We calculated the Debye temperature and maximum zone-centre phonon frequency without LO shift of 10 crystals that contain iron with MACE-MPA-0. The calculations were run in MACE 0.3.16, and the results are collected in the table below.

```
crystal             elastic Debye temperature (K)  max. phonon at Γ, no LO shift (cm⁻¹)
MnFe2Pd3 (Pmmm)                               368                                 207.1
Fe3Pt (Cu3Au type)                            291                                 211.1
FeCoNi (P3m1)                                 413                                 222.5
Fe3Co2Ni (P4/mmm)                             460                                 246.9
Fe3Co2Pt (P-3m1)                              357                                 254.5
Fe4Ni3 (C2/m)                                 369                                 273.0
MnFeSi4 (I422)                                534                                 340.5
MnFe2CoB2 (Fmm2)                              690                                 521.1
AlFeO3 (R3c)                                  694                                 613.8
Ba2NbFeO6 (Fm-3m)                             458                                 727.7
```

The maximum zone-centre phonon frequency without LO shift and the Debye temperature tend to go together here. Where the maximum zone-centre phonon frequency without LO shift is higher, the Debye temperature is mostly higher as well. One exception is Fe3Co2Pt. Its maximum zone-centre phonon frequency without LO shift is higher than that of FeCoNi (254.5 cm⁻¹ against 222.5 cm⁻¹), yet its Debye temperature is lower (357 K against 413 K). Of the crystals listed, 3 contain nickel. Their mean maximum zone-centre phonon frequency without LO shift is 247.5 cm⁻¹, while that of the others is 410.8 cm⁻¹. The highest maximum zone-centre phonon frequency without LO shift in the table belongs to Ba2NbFeO6 (727.7 cm⁻¹). The lowest maximum zone-centre phonon frequency without LO shift belongs to MnFe2Pd3 (207.1 cm⁻¹).